# Calculated distance to the site's neighbours and change in volume per atom of point defects in crystals that contain tin

The data cover 13 point defects in crystals that contain tin. Their distance to the site's neighbours and change in volume per atom were computed in tblite at the GFN1-xTB level.

```
crystal	crystal structure	defect	mean distance to neighbours (Å)	change in volume (%)
SiGeSn2	Pmm2	25% As, +0.5% biaxial strain in the (001) plane	2.56	-4.008
SiGe2Sn	P3m1	12.5% As, +2% biaxial strain in the (0001) plane	2.66	-3.926
Ge3Sn2	Cm	25% In	2.78	-3.407
Si4Ge7Sn	P3m1	B-doped, cell of 36 atoms	2.20	-3.156
GeSn	R-3m	Ga-doped, cell of 28 atoms	2.56	-0.978
Si3Ge5Sn3C	P3m1	P-doped, cell of 36 atoms	2.44	-0.783
Ge4Sn	C2/m	4.17% P	2.52	-0.513
Si5Ge3Sn2	R3m	16.7% Sb	2.58	-0.468
Sn	P6_3/mmc	3.12% Sb	2.82	-0.106
Si7Ge6Sn	R3m	P-doped, cell of 42 atoms	2.51	-0.094
SiGe5Sn2	I-4	P-doped, cell of 32 atoms	2.45	-0.076
Si4SnC5	P3m1	P-doped, cell of 40 atoms	2.23	2.591
SiSn	R3m	25% Ga	2.59	3.257
```

No clear link between the distance to the site's neighbours and the change in volume per atom appears in these data. SiGeSn2 with 25% As and Si5Ge3Sn2 with 16.7% Sb agree closely in distance to the site's neighbours, with 2.56 Å and 2.58 Å. They differ clearly in change in volume per atom, with -4.008 % and -0.468 %. The mean change in volume per atom is -1.741 % for the 10 crystals that contain germanium. It is 1.914 % for the remaining crystals. SiSn with 25% Ga has the largest change in volume per atom, with 3.257 %. SiGeSn2 with 25% As has the smallest, with -4.008 %.